Calculations with PBEsol, performed in GPAW 26.7.0, provide the ionisation energy and electron affinity of the 8 films that contain silicon shown below. The calculations start from structures previously relaxed with PBE.

```json
[
  {"crystal": "SrAl2Si2(10-11)", "crystal structure": "P-3m1", "film": "6.5 Å", "ionisation energy (eV)": 4.16, "electron affinity (eV)": 4.1},
  {"crystal": "SiSn(110)", "crystal structure": "zinc blende", "film": "10.7 Å, H-capped", "ionisation energy (eV)": 4.53, "electron affinity (eV)": 3.6},
  {"crystal": "SiGeSn2(11-20)", "crystal structure": "R3m", "film": "8.7 Å, H-capped", "ionisation energy (eV)": 4.55, "electron affinity (eV)": 3.7},
  {"crystal": "SiGe2Pb(11-20)", "crystal structure": "R3m", "film": "4.2 Å", "ionisation energy (eV)": 4.73, "electron affinity (eV)": 4.3},
  {"crystal": "HfSiSe(100)", "crystal structure": "P4/nmm", "film": "3.6 Å", "ionisation energy (eV)": 4.87, "electron affinity (eV)": 4.8},
  {"crystal": "Si3Sn(11-20)", "crystal structure": "R3m", "film": "4.1 Å, H-capped", "ionisation energy (eV)": 4.99, "electron affinity (eV)": 2.9},
  {"crystal": "Y2Si2O7(110)", "crystal structure": "C2/m", "film": "5.4 Å", "ionisation energy (eV)": 6.12, "electron affinity (eV)": 2.5},
  {"crystal": "SnSiO4(100)", "crystal structure": "C2", "film": "10.0 Å", "ionisation energy (eV)": 6.62, "electron affinity (eV)": 6.6}
]
```

For the crystals listed, the electron affinity varies without any clear dependence on the ionisation energy.